Using the unnamed code with LDA, the change in volume per atom and substitution energy were calculated for 6 point defects in crystals that contain tantalum. The table shows the results.

| crystal | crystal structure | defect | change in volume (%) | substitution energy (eV) |
|---|---|---|---|---|
| TiTaNbC3 | P3m1 | Sn-doped, cell of 24 atoms | 1.54 | 5.979 |
| Ta2NbN3 | R32 | Hf-doped, cell of 24 atoms | 0.64 | −0.364 |
| TaNbC2 | P-6m2 | Sb-doped, cell of 36 atoms | 1.28 | 3.566 |
| TaNb2C3 | Immm | Pb-doped, +2% biaxial strain in the (001) plane, cell of 30 atoms | 1.23 | 7.379 |
| TiTa3C3 | R3m | Sc-doped, cell of 28 atoms | 0.60 | −0.271 |
| YTaC2 | R-3m | Hf-doped, cell of 28 atoms | 0.99 | 0.024 |

In most cases, a crystal with a higher substitution energy also has a larger change in volume per atom. Against this tendency, Pb-doped TaNb2C3 has a higher substitution energy than Sn-doped TiTaNbC3 (7.379 eV against 5.979 eV) and still a smaller change in volume per atom (1.23 % against 1.54 %). Of all the crystals listed, Sn-doped TiTaNbC3 has the largest change in volume per atom (1.54 %) and Sc-doped TiTa3C3 the smallest (0.60 %). For the defect energies, atoms are taken from or given to the pure elements, and the defects carry no charge.